For 7 sheets that contain tellurium, we calculated the band gap, electron affinity and ionisation energy with optB86b-vdW in VASP, and the results are gathered in the table below. The crystal structures were not relaxed with the same method. That step had already been done with PBE+D3(BJ).

| crystal | form | band gap (eV) | electron affinity (eV) | ionisation energy (eV) |
|---|---|---|---|---|
| GaTe | 4 layers | 0.326 | 4.4 | 4.76 |
| Sb2Te3 | single layer | 0.779 | 4.1 | 4.92 |
| InTe | 3 layers | 0.682 | 4.3 | 4.97 |
| Bi4Te2Se3S | 2 layers | 0.401 | 5.0 | 5.40 |
| Bi2Te3 | single layer | 1.054 | 4.5 | 5.52 |
| BiSbTeSe2 | single layer | 0.909 | 4.8 | 5.73 |
| MoTeS | 2 layers | 0.916 | 5.1 | 6.05 |

- Crystals with a higher ionisation energy mostly have a larger band gap as well, although this is a tendency rather than a strict rule.
- An exception appears with Bi4Te2Se3S and Sb2Te3. The band gap of Bi4Te2Se3S is smaller (0.401 eV, against 0.779 eV for Sb2Te3), even though Bi4Te2Se3S has the higher ionisation energy (5.40 eV, against 4.92 eV).
- Bi2Te3 has the largest band gap of the table, 1.054 eV. At the other end is GaTe, with 0.326 eV.